Values of mean nearest-neighbour distance and density calculated for crystals with the zinc-blende structure

Listed below are the mean nearest-neighbour distance and density of 14 crystals with the zinc-blende structure, as calculated with PBEsol using GPAW. The mean atomic mass is given for reference and is derived from the chemical formula alone.

| crystal | mean nearest-neighbour distance (Å) | mean atomic mass (u) | density (g/cm³) |
|---|---|---|---|
| TlAs | 2.6938 | 140 | 7.70 |
| AgBr | 2.6628 | 94 | 5.36 |
| InAs | 2.6319 | 95 | 5.61 |
| TiAs | 2.4640 | 61 | 4.43 |
| SnSb | 2.9211 | 120 | 5.20 |
| YS | 2.6159 | 60 | 3.64 |
| GaAs | 2.4640 | 72 | 5.21 |
| TiGe | 2.4944 | 60 | 4.19 |
| NbN | 2.0398 | 53 | 6.79 |
| BP | 1.9583 | 21 | 3.00 |
| AuBr | 2.6545 | 138 | 7.98 |
| AlAs | 2.4617 | 51 | 3.68 |
| SnAs | 2.7410 | 97 | 5.07 |
| SnO | 2.3227 | 67 | 5.80 |

The largest mean nearest-neighbour distance in the table is found for SnSb, at 2.9211 Å, and the smallest for BP, at 1.9583 Å. Where the mean atomic mass is higher, the mean nearest-neighbour distance is mostly larger too. This trend is not followed by GaAs and YS. For GaAs, the mean atomic mass is 72 u and the mean nearest-neighbour distance is 2.4640 Å, while for YS they are 60 u and 2.6159 Å. Thus the mean atomic mass of GaAs is higher, but its mean nearest-neighbour distance is smaller. The tendency is also not followed by SnO and TiGe. A higher mean atomic mass is computed for SnO (67 u) than for TiGe (60 u), whereas the mean nearest-neighbour distance of SnO, 2.3227 Å, is smaller than that of TiGe, 2.4944 Å.